Listed here are 6 crystals with the wurtzite structure with their volume per atom, formation energy and lattice parameter c, calculated at the SCAN level using GPAW.

| crystal | volume per atom (Å³) | formation energy (eV/atom) | c (Å) |
|---|---|---|---|
| LiCl | 20.35 | -2.087 | 6.2146 |
| GaN | 11.69 | -0.568 | 5.2264 |
| GaAs | 22.82 | -0.370 | 6.5944 |
| SiC | 10.37 | -0.303 | 5.0545 |
| InN | 15.46 | -0.075 | 5.7109 |
| SiGe | 21.27 | 0.044 | 6.4509 |

GaAs has the largest lattice parameter c in the table, at 6.5944 Å, while SiC has the smallest, at 5.0545 Å. The order of the crystals by lattice parameter c matches their order by volume per atom without exception.